This table lists the work function and mean nearest-neighbour distance of 7 films with (100) faces, calculated with PBE in GPAW 26.7.0.

```
crystal         crystal structure                     film  work function (eV)  mean nearest-neighbour distance (Å)
Ir2B3(100)                   C2/m                   15.7 Å                 5.3                                1.979
CuS2(100)                    Pnnm                    7.1 Å                 5.1                                2.143
MoSiGe(100)                  I4mm                    9.8 Å                 4.7                                2.604
Al6GaSi(100)                    –  13 Å, Si at the surface                 4.4                                2.753
Ga3SbS4(100)               I4/mmm                    8.2 Å                 4.3                                2.552
Al5Sb3As2(100)                  –  14 Å, As at the surface                 4.2                                2.709
Sn(100)                      Imma                   11.5 Å                 4.0                                3.026
```

Crystals with a larger work function tend to have a smaller mean nearest-neighbour distance, although the relation is not strict. MoSiGe(100) and Ga3SbS4(100) run against the tendency: with a work function of 4.7 eV against 4.3 eV, MoSiGe(100) has the larger work function, whereas its mean nearest-neighbour distance, 2.604 Å against 2.552 Å, is larger. Within the table, the work function is largest for Ir2B3(100), at 5.3 eV, and smallest for Sn(100), at 4.0 eV.